The 12 crystals of space group P3m1 in this table are compared by density and mean nearest-neighbour distance. The calculations used GFN1-xTB and were run in tblite 0.8.0. Unlike the calculated properties, the mean atomic mass requires nothing beyond the formula.

```
crystal      density (g/cm³)  mean nearest-neighbour distance (Å)  mean atomic mass (u)
B8P7N                  2.961                               1.8610                 19.83
Al6SbAs3P2             3.581                               2.4008                 47.53
Si6SnC9                3.793                               1.8418                 24.71
GaB5As2N4              4.159                               1.7733                 27.47
Al2Ga2SbAs3            4.686                               2.4722                 67.49
Ga6SbAs3P2             4.721                               2.4824                 68.90
Al4In2As5N             4.751                               2.3097                 60.52
TaSi5Ge3C3             4.859                               2.0884                 47.94
Al2Ga3InAs6            4.883                               2.4585                 68.96
Si2Ge4SnPb             5.196                               2.5115                 84.07
In6SbAs3P2             5.339                               2.6216                 91.45
Ge5PbC6                6.771                               2.0053                 53.53
```

Ge5PbC6 has the highest density in the table (6.771 g/cm³). The lowest density is found for B8P7N (2.961 g/cm³). In most of the table, where the mean atomic mass is higher, the density is higher as well. The tendency does not hold for Al2Ga2SbAs3 and TaSi5Ge3C3. The mean atomic mass of Al2Ga2SbAs3, 67.49 u, is higher than that of TaSi5Ge3C3, 47.94 u, but its density, 4.686 g/cm³, is lower than the 4.859 g/cm³ of TaSi5Ge3C3. The lower density of Al2Ga2SbAs3 despite its heavier atoms follows from its volume per atom of 23.917 Å³, against 16.385 Å³ for TaSi5Ge3C3. Density equals mean atomic mass divided by volume per atom, and here the volume ratio exceeds the mass ratio. Of the crystals in the table, 3 contain germanium. Their mean density is 5.609 g/cm³, against 4.319 g/cm³ for the remaining crystals. In the series Al6SbAs3P2 3.581 g/cm³, Ga6SbAs3P2 4.721 g/cm³, In6SbAs3P2 5.339 g/cm³, one element is replaced at each step by the next element down its group, and the density increases every time.